For each of 18 elemental crystals, the file records the Fermi velocity and density of states near the Fermi level as calculated with HSE06 using VASP. Structures were taken as relaxed with r2SCAN prior to the calculations reported here.

| crystal | structure | mean Fermi velocity (×10⁵ m/s) | DOS within 0.2 eV of the Fermi level (states/eV per atom) |
|---|---|---|---|
| Te | Pm-3m | 19.597 | 0.44 |
| In | fcc | 18.679 | 0.34 |
| Sn | bcc | 16.948 | 0.51 |
| Au | fcc | 16.602 | 0.23 |
| Ag | bcc | 16.106 | 0.24 |
| Cu | fcc | 14.887 | 0.22 |
| Sn | I4_1/amd | 14.515 | 0.40 |
| W | bcc | 10.265 | 0.28 |
| Ru | fcc | 9.418 | 0.77 |
| Li | R-3m | 9.407 | 0.40 |
| Ru | hcp | 9.110 | 0.60 |
| Rh | fcc | 8.701 | 0.85 |
| Ta | bcc | 7.472 | 1.02 |
| Mo | hcp | 7.372 | 0.81 |
| Nb | bcc | 7.000 | 1.20 |
| Mo | fcc | 6.716 | 0.97 |
| Rh | R-3m | 5.925 | 1.04 |
| Ti | hcp | 4.775 | 0.52 |

Sorting the table by Fermi velocity shows that the density of states near the Fermi level is mostly lower where the Fermi velocity is higher, though not in every case. The trend does not hold for Te and Cu. Although Te has the higher Fermi velocity of the two (19.597 ×10⁵ m/s versus 14.887 ×10⁵ m/s), its density of states near the Fermi level of 0.44 states/eV per atom is higher than that of Cu (0.22 states/eV per atom). A further case is Sn (bcc), whose Fermi velocity (16.948 ×10⁵ m/s) is higher than that of W (10.265 ×10⁵ m/s) but whose density of states near the Fermi level (0.51 states/eV per atom) is higher than that of W (0.28 states/eV per atom). Of the crystals listed, Cu has the lowest density of states near the Fermi level (0.22 states/eV per atom) and Nb the highest (1.20 states/eV per atom).